A table of volume per atom and lattice parameter b for crystals of space group C2/c that contain gallium

Using UPET 0.3.1 with PET-OMAD-S, the volume per atom and lattice parameter b were calculated for 6 crystals of space group C2/c that contain gallium. The table below shows what came out. We should keep in mind that the mean atomic mass is not a calculated result. It is simply read off from the formula.

| crystal | mean atomic mass (u) | volume per atom (Å³) | b (Å) |
|---|---|---|---|
| Sc3Ga2InN6 | 39.43 | 10.85 | 9.32 |
| ScAlGaN3 | 30.61 | 9.71 | 9.17 |
| NaGaSi2O6 | 24.49 | 10.57 | 8.72 |
| Al2Ga | 41.23 | 16.48 | 8.56 |
| Ga2Ge2O7 | 36.06 | 12.11 | 8.01 |
| Ga2O3 | 37.49 | 13.00 | 5.87 |

As a rule, crystals with a larger volume per atom have a smaller lattice parameter b, though the rule does not hold in every case. Sc3Ga2InN6 does not follow this pattern. Its volume per atom of 10.85 Å³ is larger than the 9.71 Å³ of ScAlGaN3, yet its lattice parameter b, 9.32 Å, is larger than that of ScAlGaN3 (9.17 Å). Calculations like these cannot show whether all of the crystals can be made, and some of them have so far existed only on paper.